# Crystals of three elements: elastic constant C13, volume per atom and minimum optical phonon frequency

The elastic constant C13, volume per atom and minimum optical phonon frequency of 11 crystals of three elements were calculated with PET-OMat-S, using UPET, and are given in the table.

| crystal | C13 (GPa) | volume per atom (Å³) | min. optical phonon at Γ (cm⁻¹) |
|---|---|---|---|
| Al6InN7 (R-3m) | 78.01 | 9.046 | 93.42 |
| TaAlN2 (P-6) | 100.86 | 10.762 | 128.02 |
| TiCo6W (P-6m2) | 120.32 | 11.492 | 116.37 |
| Ni3PdSi2 (P-3m1) | 122.90 | 11.852 | 118.74 |
| CoNiMo2 (P4/mmm) | 139.67 | 13.260 | 122.32 |
| MgNi4S6 (R-3) | 79.35 | 14.808 | 109.27 |
| Mg3Fe3As4 (P-43m) | 41.11 | 18.521 | 84.34 |
| ScTlSe2 (R-3m) | 27.77 | 26.576 | 42.64 |
| MgHg4Se5 (I-4m2) | 35.89 | 29.997 | 22.07 |
| NaInTe2 (R-3m) | 15.75 | 31.264 | 52.61 |
| Hg5Te4Se (R3m) | 19.93 | 35.750 | 17.09 |

A higher minimum optical phonon frequency generally goes with a higher elastic constant C13 here, though not in every case. Compare TaAlN2 and Ni3PdSi2. TaAlN2 has a higher minimum optical phonon frequency (128.02 cm⁻¹ vs 118.74 cm⁻¹), but its elastic constant C13 is lower: 100.86 GPa vs 122.90 GPa. The same holds for NaInTe2 and MgHg4Se5, with 52.61 cm⁻¹ and 22.07 cm⁻¹ for minimum optical phonon frequency, and 15.75 GPa and 35.89 GPa for elastic constant C13. So NaInTe2 combines the higher minimum optical phonon frequency with the lower elastic constant C13. The elastic constant C13 of CoNiMo2, 139.67 GPa, is the highest in the table. That of NaInTe2, 15.75 GPa, is the lowest. The 3 crystals that contain selenium have a mean elastic constant C13 of 27.86 GPa, the rest 87.25 GPa.